Using r2SCAN-L in VASP, formation energy and mean nearest-neighbour distance were calculated for 16 crystals of two elements, and the table gives the results. Unlike the other columns, the mean atomic mass comes from the formula, not from the calculations.

| crystal | formation energy (eV/atom) | mean nearest-neighbour distance (Å) | mean atomic mass (u) |
|---|---|---|---|
| SiO2 (P6_322) | −2.8375 | 1.607 | 20.03 |
| SnC7 (P-43m) | 1.2977 | 1.719 | 25.35 |
| AlP (P4_2/mnm) | −0.6720 | 2.346 | 28.98 |
| AlP (zinc blende) | −0.7440 | 2.362 | 28.98 |
| TiS2 (Fd-3m) | −1.4716 | 2.424 | 37.33 |
| MgS (wurtzite) | −1.6062 | 2.434 | 28.18 |
| Ga3Cu2 (P-3m1) | −0.0217 | 2.486 | 67.25 |
| RuGe2 (I4/mcm) | −0.0659 | 2.559 | 82.11 |
| V7Rh (Im-3m) | −0.1685 | 2.587 | 57.44 |
| PdTe (wurtzite) | −0.1155 | 2.611 | 117.01 |
| AuSi (NiAs type) | 0.2919 | 2.651 | 112.53 |
| Al5W (R32) | −0.1663 | 2.708 | 53.12 |
| GaSe (rock salt) | −0.3691 | 2.752 | 74.35 |
| PdTe (NiAs type) | −0.3198 | 2.824 | 117.01 |
| AlSb (NiAs type) | 0.0191 | 2.861 | 74.37 |
| TaAg4 (I4/m) | 0.4160 | 2.869 | 122.49 |

On the whole, the crystals with a higher mean atomic mass are also those with a larger mean nearest-neighbour distance, with some exceptions. Against the trend, the mean nearest-neighbour distance of RuGe2 (2.559 Å) is smaller than that of Al5W (2.708 Å), even though the mean atomic mass of RuGe2 is higher, 82.11 u against 53.12 u. PdTe (wurtzite) and AlSb also go against the tendency. The mean atomic mass of PdTe (wurtzite) is higher, 117.01 u compared with 74.37 u, but the mean nearest-neighbour distance of PdTe (wurtzite) is smaller, 2.611 Å compared with 2.861 Å.